# Calculated refractive indices at 589 nm with excitons for crystals of three elements

For 15 crystals of three elements, the table gives the refractive indices at 589 nm with excitons as calculated with HSE06+BSE in VASP. Structures were not relaxed with the method used here but earlier, with HSE06. The mean atomic mass is not a result of the calculations. It follows directly from the formula.

```
crystal          structure  refractive index at 589 nm, with excitons  mean atomic mass (u)
SiCN2               Pmn2_1                                       2.33                  17.0
BeGeN2               I-42d                                       2.29                  27.4
SiGeO4                 I-4                                       1.64                  27.5
TiZnO3              I4/mcm                                       2.67                  32.2
InAsF6                 R-3                                       1.79                  38.0
ZnGa2O4             spinel                                       1.96                  38.4
GaAsO3                 R3m                                       2.08                  38.5
YGaO3     cubic perovskite                                       2.26                  41.3
InSbF6                 R-3                                       1.83                  43.8
In2Ge2O7              C2/m                                       1.96                  44.3
Y3InO6                  R3                                       2.04                  47.8
YIn3O6                  R3                                       2.16                  52.9
CaPbF4              P4/mmm                                       1.81                  53.9
CaPb3F8              Pm-3m                                       1.94                  67.8
PbZrO3                Imma                                       2.60                  69.3
```

At the top of the range of refractive index at 589 nm with excitons is TiZnO3 with 2.67. At the bottom is SiGeO4 with 1.64. Sorting by refractive index at 589 nm with excitons does not bring the mean atomic mass into any recognisable order for this set. ZnGa2O4 and CaPb3F8 have nearly the same refractive index at 589 nm with excitons (1.96 and 1.94), but clearly different values of mean atomic mass: 38.4 u and 67.8 u. Splitting the table, the 4 crystals that contain fluorine give a mean refractive index at 589 nm with excitons of 1.84 and the remaining ones 2.18.